### Crystals of space group Pmmm compared by bulk modulus, maximum zone-centre phonon frequency without LO shift and Debye temperature

The table lists the bulk modulus, maximum zone-centre phonon frequency without LO shift and Debye temperature of 12 crystals of space group Pmmm, all calculated with SevenNet-0 in SevenNet 0.13.0. It should be kept in mind that such calculations do not establish that all of these crystals can be prepared, since some of them exist only on paper.

```
crystal      bulk modulus (GPa)  max. phonon at Γ, no LO shift (cm⁻¹)  elastic Debye temperature (K)
CoNiMo2                  264.49                                 218.8                            274
FeCoPt2                  217.97                                 173.9                            292
Fe2Ni5Pt                 182.70                                 248.8                            332
MnNi5CuPt                175.00                                 251.3                            321
Fe2Ni5Rh                 174.42                                 277.2                            369
Fe2Ni5Cu                 166.23                                 276.7                            364
FeCoPtRh                 165.37                                 188.3                            333
NiCu7Ag2Pt2              144.79                                 236.5                            268
MnInNiRh                 143.44                                 220.9                            261
MnFe2Ni5                 143.19                                 271.1                            365
InNiCuPd                 139.70                                 214.9                            247
MnFe2CoNi4               135.37                                 274.2                            368
```

The maximum zone-centre phonon frequency without LO shift and the Debye temperature largely go together: a higher maximum zone-centre phonon frequency without LO shift usually comes with a higher Debye temperature. NiCu7Ag2Pt2 and FeCoPtRh provide a counterexample. The maximum zone-centre phonon frequency without LO shift of NiCu7Ag2Pt2 is higher (236.5 cm⁻¹ against 188.3 cm⁻¹), but the Debye temperature of NiCu7Ag2Pt2 is lower (268 K against 333 K).